### Chlorine-doped crystals that contain sulfur: maximum gap near the Fermi level, distance to the site's neighbours and change in volume per atom

The table below lists 10 chlorine-doped crystals that contain sulfur with their maximum gap near the Fermi level, distance to the site's neighbours and change in volume per atom, all calculated with GFN1-xTB in tblite 0.8.0.

| crystal | crystal structure | defect | max. gap near the Fermi level (eV) | mean distance to neighbours (Å) | change in volume (%) |
|---|---|---|---|---|---|
| WS2 | P6_3/mmc | Cl-doped, cell of 24 atoms | 1.270 | 2.62 | 1.071 |
| W3Se2S4 | P3m1 | Cl-doped, cell of 36 atoms | 1.198 | 2.60 | 0.688 |
| WSeS | R3m | Cl-doped, cell of 36 atoms | 1.141 | 2.58 | 0.114 |
| WMoSeS3 | P3m1 | Cl-doped, cell of 36 atoms | 1.077 | 2.64 | 0.762 |
| WMoSe2S2 | P3m1 | Cl-doped, +1.5% biaxial strain in the (0001) plane, cell of 24 atoms | 1.015 | 2.53 | -0.043 |
| ZrSeS | Imma | Cl-doped, cell of 24 atoms | 0.645 | 2.83 | 0.780 |
| W2SeS3 | P-6m2 | Cl-doped, cell of 36 atoms | 0.583 | 2.64 | 0.440 |
| W4SeS7 | Cm | Cl-doped, cell of 24 atoms | 0.399 | 2.60 | 0.901 |
| Mo2Se3S | Pmn2_1 | Cl-doped, cell of 24 atoms | 0.363 | 2.80 | 1.678 |
| W2Mo2SeS7 | Cm | Cl-doped, cell of 24 atoms | 0.330 | 2.73 | 1.310 |

For the change in volume per atom, the two extremes are Cl-doped Mo2Se3S, at 1.678 %, and Cl-doped WMoSe2S2, at -0.043 %. There is a general tendency for the distance to the site's neighbours to be larger in crystals whose change in volume per atom is larger. Not every pair follows this. Although Cl-doped W4SeS7 has a larger change in volume per atom than Cl-doped W2SeS3 (0.901 % against 0.440 %), its distance to the site's neighbours is smaller (2.60 Å against 2.64 Å).